Table of calculated shear modulus, elastic constant C11 and band gap: crystals that contain scandium

The table collects the calculated shear modulus, elastic constant C11 and band gap of 11 crystals that contain scandium, obtained with r2SCAN as implemented in the unnamed code.

<table>
<tr><th>crystal</th><th>shear modulus (GPa)</th><th>C11 (GPa)</th><th>band gap (eV)</th></tr>
<tr><td>ScCd (CsCl type)</td><td>37</td><td>95.7</td><td>0.0</td></tr>
<tr><td>Sc2FeGe2Sn4 (I4/mmm)</td><td>31</td><td>107.4</td><td>0.0</td></tr>
<tr><td>ScIn3 (Cu3Au type)</td><td>25</td><td>103.5</td><td>0.0</td></tr>
<tr><td>ScAuGe (half-Heusler)</td><td>46</td><td>146.8</td><td>0.4</td></tr>
<tr><td>YScN2 (P4/mmm)</td><td>143</td><td>376.7</td><td>0.4</td></tr>
<tr><td>Sc2InN3 (I4/mmm)</td><td>137</td><td>409.7</td><td>0.9</td></tr>
<tr><td>LiScCo4Se8 (F-43m)</td><td>30</td><td>105.8</td><td>1.0</td></tr>
<tr><td>Y2ScInN4 (I-4m2)</td><td>109</td><td>316.1</td><td>1.2</td></tr>
<tr><td>Li2ScInO4 (I-4m2)</td><td>68</td><td>256.9</td><td>3.7</td></tr>
<tr><td>ScGaO3 (P6_3cm)</td><td>92</td><td>294.9</td><td>3.9</td></tr>
<tr><td>ScAsO4 (I-4)</td><td>6</td><td>26.7</td><td>5.4</td></tr>
</table>

In most cases, the shear modulus is higher where the elastic constant C11 is higher. The tendency does not hold for LiScCo4Se8 and ScCd. With an elastic constant C11 of 105.8 GPa, LiScCo4Se8 exceeds ScCd (95.7 GPa), but its shear modulus, 30 GPa, is lower than that of ScCd, 37 GPa. Averaged over the 3 crystals that contain nitrogen, the elastic constant C11 is 367.5 GPa. For the other crystals, the average is 142.2 GPa.